Crystals that contain phosphorus, calculated mean nearest-neighbour distance, product of resistivity and mean free path and basal-plane Drude plasma energy

The mean nearest-neighbour distance, product of resistivity and mean free path and basal-plane Drude plasma energy shown here for 14 crystals that contain phosphorus are calculated values. VASP was used, with PBEsol as the method. The mean atomic mass is derived from the formula of each crystal rather than calculated.

\begin{tabular}{lrrrr}
\hline
crystal & mean nearest-neighbour distance (Å) & mean atomic mass (u) & resistivity × mean free path (×10⁻¹⁶ Ω m²) & basal-plane Drude plasma energy (eV) \\
\hline
VP2 (P6/mmm) & 2.441 & 37.63 & 4.6 & 8.8 \\
ScP2 (P6/mmm) & 2.519 & 35.63 & 7.7 & 8.5 \\
Ga2AsP (R-3m) & 2.567 & 61.34 & 8.4 & 7.8 \\
TaWMoP3 (P3m1) & 2.457 & 92.28 & 12.7 & 4.2 \\
Al2PN (R-3m) & 2.219 & 24.74 & 13.1 & 6.3 \\
BaIr2P2 (I4/mmm) & 2.552 & 116.74 & 14.5 & 4.3 \\
LaNi2P2 (I4/mmm) & 2.439 & 63.65 & 15.0 & 3.9 \\
NbAlPC (P3m1) & 2.109 & 40.72 & 15.7 & 3.7 \\
CaFe2P2 (I4/mmm) & 2.345 & 42.74 & 16.7 & 3.3 \\
LiCu2P2 (I4/mmm) & 2.365 & 39.20 & 17.1 & 4.8 \\
TaNbMoP3 (P3m1) & 2.482 & 77.12 & 18.1 & 3.5 \\
BaMn2P2 (I4/mmm) & 2.455 & 61.83 & 19.6 & 3.4 \\
CaRh2P2 (I4/mmm) & 2.450 & 61.57 & 20.0 & 2.5 \\
Al3PN2 (P3m1) & 1.990 & 23.32 & 32.3 & 3.3 \\
\hline
\end{tabular}

Crystals with a larger product of resistivity and mean free path tend to have a lower basal-plane Drude plasma energy. An exception is found for LiCu2P2 and LaNi2P2: the product of resistivity and mean free path of LiCu2P2 is larger (17.1 ×10⁻¹⁶ Ω m² against 15.0 ×10⁻¹⁶ Ω m²), yet its basal-plane Drude plasma energy is higher (4.8 eV against 3.9 eV). Another exception is given by TaNbMoP3 and CaFe2P2. The larger product of resistivity and mean free path is found for TaNbMoP3 (18.1 ×10⁻¹⁶ Ω m² against 16.7 ×10⁻¹⁶ Ω m²), but its basal-plane Drude plasma energy of 3.5 eV is higher than the 3.3 eV of CaFe2P2. Of all crystals in the table, CaRh2P2 has the lowest basal-plane Drude plasma energy (2.5 eV) and VP2 the highest (8.8 eV).